For 11 films that contain potassium, the surface energy, ionisation energy and band gap given below were calculated with PBEsol using the unnamed code.

```
crystal         crystal structure    film  surface energy (J/m²)  ionisation energy (eV)  band gap (eV)
KYF4(11-20)                  R-3m   8.1 Å                    0.4                   7.650            6.5
KBrO3(11-20)                  R3m   8.9 Å                    0.2                   6.587            4.2
K2Na3Cl5(100)              I4/mmm   6.3 Å                    0.3                   5.842            4.1
KSrCO3F(11-20)              P-6m2   7.8 Å                    0.5                   5.467            3.6
KNa2AsO4(100)               I-42m   8.6 Å                    0.5                   6.256            3.2
KLaTi2O6(100)               I-42m   5.5 Å                    0.8                   5.126            3.1
KNa2SbS4(001)               I-42m   3.9 Å                    0.2                   6.230            2.4
KAuS(100)                    Cmcm   9.4 Å                    0.2                   4.299            1.9
KNaSe(110)           half-Heusler  12.9 Å                    0.2                   3.989            1.8
K4HfCS6(010)                 Imm2  11.3 Å                    0.2                   4.911            1.7
K4PdPt(11-20)                R-3m   8.0 Å                    0.3                   3.087            0.8
```

Crystals with a higher ionisation energy mostly have a larger band gap as well. For KNa2AsO4(100) and K2Na3Cl5(100), the ionisation energy is 6.256 eV and 5.842 eV, and the band gap is 3.2 eV and 4.1 eV. Here the crystal with the higher ionisation energy has the smaller band gap, against the tendency. Among these crystals, K4PdPt(11-20) has the lowest ionisation energy, 3.087 eV, while that of KYF4(11-20) is highest, 7.650 eV.